Crystals that contain aluminium, calculated bulk moduli

The table below gives the bulk moduli of 10 crystals that contain aluminium, which I calculated with PBEsol+D3(BJ) in the unnamed code. The mean atomic mass needs no calculation. I derived it from the formula of each crystal.

| crystal | structure | bulk modulus (GPa) | mean atomic mass (u) |
|---|---|---|---|
| BaAl4 | I4/mmm | 60 | 49.1 |
| Al12W | Im-3 | 106 | 39.0 |
| ZrAl3 | I4/mmm | 117 | 43.0 |
| Al2Cu | I4/mcm | 120 | 39.2 |
| TiAl3 | I4/mmm | 121 | 32.2 |
| PtAl2 | fluorite | 148 | 83.0 |
| CdAl2O4 | spinel | 194 | 32.9 |
| AlB2 | AlB2 type | 194 | 16.2 |
| CoAl | CsCl type | 207 | 43.0 |
| RuAl | CsCl type | 234 | 64.0 |

At the top end of bulk modulus is RuAl with 234 GPa. At the bottom end is BaAl4 with 60 GPa. The mean atomic mass and the bulk modulus do not follow each other in any clear way here.